Calculated minimum direct gap and lattice parameter a are given here for 11 crystals of space group P-4m2 that contain phosphorus. The method is r2SCAN+rVV10, and the program is VASP. The mean atomic mass is not a calculated result. It follows from the formula.

| crystal | mean atomic mass (u) | minimum direct gap (eV) | a (Å) |
|---|---|---|---|
| Al5GaP6 | 32.54 | 1.842 | 3.862 |
| GaAlP2 | 39.66 | 1.918 | 3.858 |
| GaBP2 | 35.62 | 0.954 | 3.480 |
| B2PN | 16.65 | 0.655 | 2.898 |
| In2AsP | 83.88 | 0.560 | 4.232 |
| Ga2SbP | 73.05 | 0.457 | 4.076 |
| InBP2 | 46.89 | 0.666 | 3.570 |
| Al2SbP | 51.67 | 0.893 | 4.103 |
| Ga2AsP | 61.34 | 1.563 | 3.922 |
| Al2AsP | 39.96 | 1.731 | 3.935 |
| AlBP2 | 24.93 | 1.002 | 3.480 |

A larger lattice parameter a mostly goes with a higher mean atomic mass. This is a tendency, not a strict rule. One exception is Al5GaP6. Its lattice parameter a of 3.862 Å exceeds the 3.570 Å of InBP2. Its mean atomic mass, 32.54 u, is nevertheless lower than the 46.89 u of InBP2.

Crystals that contain boron number 4. Their lattice parameter a averages 3.357 Å. The rest average 3.998 Å. At 4.232 Å, In2AsP has the largest lattice parameter a in the table. At the other end stands B2PN, with 2.898 Å.